The density of states near the Fermi level and change in volume per atom of the 14 point defects in crystals that contain oxygen in the following table are calculated values, obtained with PBEsol as implemented in VASP 6.6.1.

| crystal | crystal structure | defect | DOS within 0.4 eV of the Fermi level (states/eV per atom) | change in volume (%) |
|---|---|---|---|---|
| RuO2 | rutile | 12.5% N | 0.67 | 0.67 |
| ZnCuO2 | R3m | 14.3% In | 0.56 | 2.63 |
| KRu2BiO6 | Imm2 | 16.7% N | 0.39 | 0.38 |
| Ti2CO | R-3m | 7.14% Hf | 0.39 | 1.78 |
| Y3TiO6 | P-62m | 8.33% P | 0.37 | 5.33 |
| NbPbO3 | cubic perovskite | Ga-doped, cell of 40 atoms | 0.35 | -0.56 |
| LiTiO2 | R-3m | Al-doped, cell of 28 atoms | 0.34 | -1.40 |
| NbVO4 | Imm2 | 25% N | 0.34 | -3.05 |
| Ca3Cu2Cl2O4 | I4/mmm | 25% P | 0.33 | 16.79 |
| TiRuO4 | Cmmm | 12.5% N | 0.32 | 2.55 |
| SrYCoO4 | I4mm | Ba-doped, cell of 35 atoms | 0.29 | 1.26 |
| BaBiO3 | C2/m | 8.33% C | 0.19 | -0.04 |
| ReWO6 | P4/mmm | Ta-doped, cell of 32 atoms | 0.15 | 0.95 |
| ZrTaPb2O6 | P4/mmm | 16.7% N | 0.00 | -0.23 |

No evident connection between the change in volume per atom and the density of states near the Fermi level emerges from these data. For the 3 crystals that contain ruthenium, the mean density of states near the Fermi level comes to 0.46 states/eV per atom, and for the others to 0.30 states/eV per atom. The density of states near the Fermi level is highest for RuO2 with 12.5% N, at 0.67 states/eV per atom, and lowest for ZrTaPb2O6 with 16.7% N, at 0.00 states/eV per atom.